### Volume per atom and formation energy of crystals that contain erbium

Values for volume per atom and formation energy of 10 crystals that contain erbium come from PET-OMat-S calculations run in UPET. Mean atomic masses are from the formulas, not from the runs.

| crystal | structure | mean atomic mass (u) | volume per atom (Å³) | formation energy (eV/atom) |
|---|---|---|---|---|
| ErPt4Re | F-43m | 189.0 | 17.6 | -0.216 |
| ErAu | Cmcm | 182.1 | 23.3 | -0.923 |
| ErZrHf2 | Pmm2 | 153.9 | 24.2 | 0.059 |
| LiErTa | P6_3/mmc | 118.4 | 20.4 | 0.431 |
| ErNiSb | half-Heusler | 115.9 | 20.9 | -0.897 |
| ErY3Ni4Sb4 | P-43m | 96.3 | 21.3 | -0.903 |
| ErS2 | P4/nmm | 77.1 | 19.3 | -1.648 |
| ErNbC2 | R-3m | 71.0 | 13.1 | -0.504 |
| ErNi2B2C | I4/mmm | 53.0 | 10.7 | -0.542 |
| ErTiC4 | Pmmm | 43.9 | 9.4 | 0.121 |

The volume per atom and the mean atomic mass tend to move together: larger volume per atom, higher mean atomic mass. One exception is ErY3Ni4Sb4. Its volume per atom is larger than that of ErPt4Re (21.3 Å³ vs 17.6 Å³), but its mean atomic mass is lower (96.3 u vs 189.0 u). ErZrHf2 tops the table in volume per atom with 24.2 Å³, while ErTiC4 sits at the bottom with 9.4 Å³.